**Comparing outward shift of the neighbours and maximum shift of a host atom among point defects in crystals that contain selenium**

In this example we consider 14 point defects in crystals that contain selenium. For each of them the outward shift of the neighbours and maximum shift of a host atom were calculated at the PBEsol level using Quantum ESPRESSO, and the results are collected in the following table.

```json
[
  {"crystal": "CdCu2SnSe4", "crystal structure": "I-42m", "defect": "Se-on-Cu antisite, cell of 32 atoms", "mean outward shift of neighbours (Å)": 0.280, "max. shift of a host atom (Å)": 1.453},
  {"crystal": "Cd3HgTe2Se2", "crystal structure": "P3m1", "defect": "Cd vacancy (site 3 of 3), cell of 31 atoms", "mean outward shift of neighbours (Å)": -0.184, "max. shift of a host atom (Å)": 0.369},
  {"crystal": "Sc2GeTe3Se", "crystal structure": "–", "defect": "Se vacancy, sheet, cell of 27 atoms", "mean outward shift of neighbours (Å)": 0.294, "max. shift of a host atom (Å)": 0.295},
  {"crystal": "NbCu3Se2S2", "crystal structure": "Cmm2", "defect": "Cu vacancy (site 2 of 2), cell of 31 atoms", "mean outward shift of neighbours (Å)": 0.016, "max. shift of a host atom (Å)": 0.086},
  {"crystal": "ScCu3Se3", "crystal structure": "R-3", "defect": "Sc vacancy, cell of 27 atoms", "mean outward shift of neighbours (Å)": -0.064, "max. shift of a host atom (Å)": 0.161},
  {"crystal": "Hg2SeS", "crystal structure": "P-4m2", "defect": "Hg vacancy, cell of 31 atoms", "mean outward shift of neighbours (Å)": -0.220, "max. shift of a host atom (Å)": 0.320},
  {"crystal": "Pb5SeS4", "crystal structure": "R-3m", "defect": "S vacancy (site 2 of 2), cell of 29 atoms", "mean outward shift of neighbours (Å)": -0.070, "max. shift of a host atom (Å)": 0.085},
  {"crystal": "Pb2SeS", "crystal structure": "P4/mmm", "defect": "Se-on-S antisite, cell of 32 atoms", "mean outward shift of neighbours (Å)": 0.048, "max. shift of a host atom (Å)": 0.051},
  {"crystal": "Cd2TeSe", "crystal structure": "R3m", "defect": "Se-on-Te antisite, cell of 28 atoms", "mean outward shift of neighbours (Å)": -0.136, "max. shift of a host atom (Å)": 0.138},
  {"crystal": "YInTeSe", "crystal structure": "R3m", "defect": "Y-on-In antisite, cell of 28 atoms", "mean outward shift of neighbours (Å)": -0.174, "max. shift of a host atom (Å)": 0.212},
  {"crystal": "Cd4Se3S", "crystal structure": "P-43m", "defect": "Cd vacancy, cell of 31 atoms", "mean outward shift of neighbours (Å)": -0.212, "max. shift of a host atom (Å)": 0.263},
  {"crystal": "Zr3Se2S4", "crystal structure": "–", "defect": "Zr vacancy (site 2 of 2), sheet, cell of 26 atoms", "mean outward shift of neighbours (Å)": 0.009, "max. shift of a host atom (Å)": 0.239},
  {"crystal": "CdSe", "crystal structure": "wurtzite", "defect": "Cd vacancy, cell of 35 atoms", "mean outward shift of neighbours (Å)": -0.212, "max. shift of a host atom (Å)": 0.249},
  {"crystal": "La4Se3O4", "crystal structure": "Amm2", "defect": "La vacancy (site 2 of 3), cell of 32 atoms", "mean outward shift of neighbours (Å)": 0.351, "max. shift of a host atom (Å)": 0.432}
]
```

Knowing the maximum shift of a host atom of a crystal in this table does not allow a reliable guess at its outward shift of the neighbours. Among these crystals, the maximum shift of a host atom is largest for the Se-on-Cu antisite in CdCu2SnSe4 and smallest for the Se-on-S antisite in Pb2SeS, with values of 1.453 Å and 0.051 Å respectively. It is useful to divide the table into two groups. For the 3 crystals that contain copper, the mean maximum shift of a host atom is 0.567 Å. For the other crystals it is 0.241 Å.